Listed below are the surface energy, band gap and mean nearest-neighbour distance of 12 films that contain zinc. All values were calculated with PBE in VASP 6.6.1.

| crystal | crystal structure | film | surface energy (J/m²) | band gap (eV) | mean nearest-neighbour distance (Å) |
|---|---|---|---|---|---|
| Nb3ZnNi(110) | I4mm | 9.3 Å | 1.8 | 0.0 | 2.626 |
| ZnIn2(101) | I4/mcm | 8.7 Å | 0.4 | 0.0 | 2.878 |
| ZnCuS2(010) | Pmc2_1 | 19.5 Å | 0.4 | 0.0 | 2.279 |
| Zn2Cu3(001) | Immm | 20.0 Å | 1.4 | 0.0 | 2.577 |
| LiZnN(110) | half-Heusler | 8.7 Å | 1.0 | 0.6 | 2.080 |
| ZnCdHg2S4(010) | Cm | 6.2 Å | 0.3 | 1.4 | 2.421 |
| CdZnS2(11-20) | P3m1 | 8.0 Å | 0.3 | 2.1 | 2.361 |
| Zn2CdTe3(11-20) | P3m1 | 4.5 Å | 0.2 | 2.2 | 2.634 |
| Mg3ZnO4(100) | I4/mmm | 10.7 Å | 0.8 | 2.3 | 2.116 |
| Mg2ZnO3(100) | C2/m | 12.8 Å | 0.7 | 2.4 | 2.122 |
| TiZnO3(0001) | R-3 | 4.7 Å | 0.5 | 2.8 | 1.900 |
| CaZnF4(001) | I4_1/a | 5.6 Å | 0.4 | 5.0 | 1.998 |

The mean nearest-neighbour distance is largest for ZnIn2(101) (2.878 Å) and smallest for TiZnO3(0001) (1.900 Å). A larger mean nearest-neighbour distance mostly goes with a smaller band gap. Compared with ZnCuS2(010), Zn2CdTe3(11-20) has the larger mean nearest-neighbour distance (2.634 Å against 2.279 Å), yet its band gap is larger, at 2.2 eV against 0.0 eV. The mean nearest-neighbour distance of Nb3ZnNi(110) (2.626 Å) is close to that of Zn2CdTe3(11-20) (2.634 Å), whereas their band gap differs clearly, at 0.0 eV and 2.2 eV.